For 8 crystals of space group Amm2, the formation energy, density of states near the Fermi level and volume per atom given below were obtained from PBEsol calculations performed in VASP.

```
crystal    formation energy (eV/atom)  DOS within 0.2 eV of the Fermi level (states/eV per atom)  volume per atom (Å³)
Gd2SiGe                        −0.895                                                      0.686                  22.1
Al3NiCuRu                      −0.365                                                      0.527                  13.0
Ge7C                            0.324                                                      0.136                  19.9
TiTaSi4                        −0.519                                                      0.433                  14.3
Si5C3                           0.436                                                      0.237                  12.4
Ni2Ir4Ge3                      −0.123                                                      0.758                  13.5
TiPtSi4                        −0.327                                                      0.517                  14.0
Cu3Au3Sn2                      −0.027                                                      0.271                  16.5
```

The density of states near the Fermi level of Ni2Ir4Ge3, 0.758 states/eV per atom, is the highest density of states near the Fermi level in the set. At the other end lies Ge7C, with 0.136 states/eV per atom. For the majority of entries, a higher density of states near the Fermi level is accompanied by a lower formation energy. The tendency does not hold for Ni2Ir4Ge3 relative to TiTaSi4: with 0.758 states/eV per atom against 0.433 states/eV per atom, Ni2Ir4Ge3 has the higher density of states near the Fermi level, but its formation energy of −0.123 eV/atom is higher than that of TiTaSi4, −0.519 eV/atom.